I calculated density and volume per atom for 8 crystals of space group P4/mmm with PBEsol, using VASP. The results are collected in the table below.

| crystal | density (g/cm³) | volume per atom (Å³) |
|---|---|---|
| Na4MnSN2 | 2.84 | 15.126 |
| Mg14CoCuO16 | 4.01 | 9.297 |
| Sc6ZnInC2 | 4.36 | 18.032 |
| MgCdS2 | 4.45 | 18.743 |
| Na2NbSbO6 | 4.87 | 12.156 |
| NaBiSe2 | 6.39 | 25.331 |
| Sr3Hf2SnO9 | 7.16 | 13.637 |
| AlCu9Pt2 | 11.19 | 12.235 |

The largest volume per atom in the table belongs to NaBiSe2 (25.331 Å³), the smallest to Mg14CoCuO16 (9.297 Å³). Comparing the volume per atom with the density, I find no consistent pattern. To get the density in g/cm³, I take the mean atomic mass in u, divide it by the volume per atom in Å³ and multiply by 1.6605. I separated the 3 crystals that contain oxygen from the rest. Their mean volume per atom is 11.697 Å³, that of the rest 17.893 Å³.

Calculations of this kind say nothing about whether each of these crystals can be made, and some exist only on paper.